# Calculated maximum gap near the Fermi level and maximum atomic spin moment of point defects in crystals that contain aluminium

Listed here are 18 point defects in crystals that contain aluminium with their maximum gap near the Fermi level and maximum atomic spin moment. I obtained every value from HSE06 calculations run in VASP. The geometries come from a prior relaxation with PBE.

| crystal | crystal structure | defect | max. gap near the Fermi level (eV) | max. spin moment of an atom (μB) |
|---|---|---|---|---|
| Al2SeS | – | Br-doped, sheet, cell of 36 atoms | 2.21 | 0.01 |
| Al2AsP | P-4m2 | As vacancy, cell of 31 atoms | 0.44 | 0.04 |
| ScAlSb2 | R3m | Ca-doped, cell of 28 atoms | 1.16 | 0.05 |
| ScAlGaInS6 | R3 | Zn-doped, cell of 40 atoms | 1.91 | 0.06 |
| AlP | zinc blende | Hg-doped, cell of 54 atoms | 1.70 | 0.08 |
| AlSb | zinc blende | Al-on-Sb antisite, cell of 32 atoms | 1.01 | 0.12 |
| Al2Ga3InP6 | P3m1 | P vacancy (site 3 of 6), cell of 35 atoms | 0.48 | 0.12 |
| Al5AsP4 | R3m | 6.67% Ge | 1.37 | 0.13 |
| ScAl2GaN4 | Pm | 25% O, +1.6% biaxial strain in the (001) plane | 1.75 | 0.15 |
| ScAl3N4 | Cm | Hf-doped, cell of 32 atoms | 3.56 | 0.20 |
| AlIn3P4 | Pmm2 | Al vacancy, cell of 31 atoms | 0.94 | 0.28 |
| AlGa2As3 | P3m1 | Ga-on-As antisite (next to 1 Al and 3 Ga), cell of 54 atoms | 0.58 | 0.29 |
| Ga3AlN4 | Pm | 12.5% C | 2.42 | 0.31 |
| ScAlGaN3 | P3m1 | Ga vacancy, cell of 23 atoms | 1.88 | 0.33 |
| AlGa2N3 | P3m1 | C-doped, cell of 24 atoms | 2.42 | 0.33 |
| AlCuSiSe4 | I-4 | Cu-on-Si antisite, cell of 35 atoms | 1.76 | 0.37 |
| AlGaSbAs | Pmm2 | 25% Ti, −3% biaxial strain in the (001) plane | 0.67 | 0.90 |
| Al2Ga3As3P2 | Imm2 | 16.7% Fe | 0.68 | 3.73 |

The maximum atomic spin moment and the maximum gap near the Fermi level do not follow each other in any clear way here. I find a mean maximum atomic spin moment of 1.02 μB for the 5 crystals that contain arsenic and of 0.19 μB for the remainder.